### Net spin moment per atom, formation energy and volume per atom computed for crystals of space group P3m1

We calculated the net spin moment per atom, formation energy and volume per atom of 8 crystals of space group P3m1 with PBE+D3(BJ), using VASP. The results are listed below.

```json
[
  {"crystal": "VWMo2S8", "net moment per atom (μB)": 0.065, "formation energy (eV/atom)": -0.99, "volume per atom (Å³)": 17.1},
  {"crystal": "V2W2Se3S5", "net moment per atom (μB)": 0.136, "formation energy (eV/atom)": -0.85, "volume per atom (Å³)": 17.9},
  {"crystal": "VMo3Se4S4", "net moment per atom (μB)": 0.068, "formation energy (eV/atom)": -0.84, "volume per atom (Å³)": 18.3},
  {"crystal": "ZrV2Se5S", "net moment per atom (μB)": 0.217, "formation energy (eV/atom)": -0.91, "volume per atom (Å³)": 20.2},
  {"crystal": "VW3Te4S4", "net moment per atom (μB)": 0.059, "formation energy (eV/atom)": -0.50, "volume per atom (Å³)": 20.3},
  {"crystal": "Ta3VSe8", "net moment per atom (μB)": 0.090, "formation energy (eV/atom)": -0.77, "volume per atom (Å³)": 20.5},
  {"crystal": "VSn4SeS9", "net moment per atom (μB)": 0.068, "formation energy (eV/atom)": -0.55, "volume per atom (Å³)": 21.7},
  {"crystal": "YMoSe3", "net moment per atom (μB)": 0.247, "formation energy (eV/atom)": -0.77, "volume per atom (Å³)": 25.7}
]
```

There is a tendency for the formation energy to be higher when the volume per atom is larger. YMoSe3 and VW3Te4S4 go against this tendency. YMoSe3 has the larger volume per atom (25.7 Å³ against 20.3 Å³), yet its formation energy is lower: −0.77 eV/atom against −0.50 eV/atom. Of all entries, YMoSe3 has the largest volume per atom (25.7 Å³) and VWMo2S8 the smallest volume per atom (17.1 Å³).